The table below lists the ionisation energy, electron affinity and minimum direct gap of 6 films that contain silicon, all calculated with PBEsol+D3(BJ) in SIESTA. Before these calculations, all structures were relaxed with PBEsol.

```
crystal	crystal structure	film	ionisation energy (eV)	electron affinity (eV)	minimum direct gap (eV)
Sr2Si(110)	Pnma	4.3 Å	1.193	0.809	0.45
ZnSiCS(11-20)	R3m	8.2 Å	4.720	4.006	0.91
Si3N4(0001)	P6_3/m	4.4 Å	5.817	4.609	1.31
SiO2(110)	C222_1	13.1 Å	6.876	4.827	2.05
SiGeO4(010)	Cmmm	12.3 Å	7.802	5.542	2.26
Si2N2O(010)	Cmc2_1	5.5 Å	6.383	3.715	2.80
```

On the whole, the minimum direct gap and the ionisation energy go up together: a larger minimum direct gap tends to come with a higher ionisation energy. Si2N2O(010) and SiO2(110) go the other way. Although the minimum direct gap of Si2N2O(010) (2.80 eV) is larger than that of SiO2(110) (2.05 eV), the ionisation energy of Si2N2O(010) (6.383 eV) is lower than that of SiO2(110) (6.876 eV). The 3 crystals that contain oxygen have a mean minimum direct gap of 2.37 eV, the others one of 0.89 eV.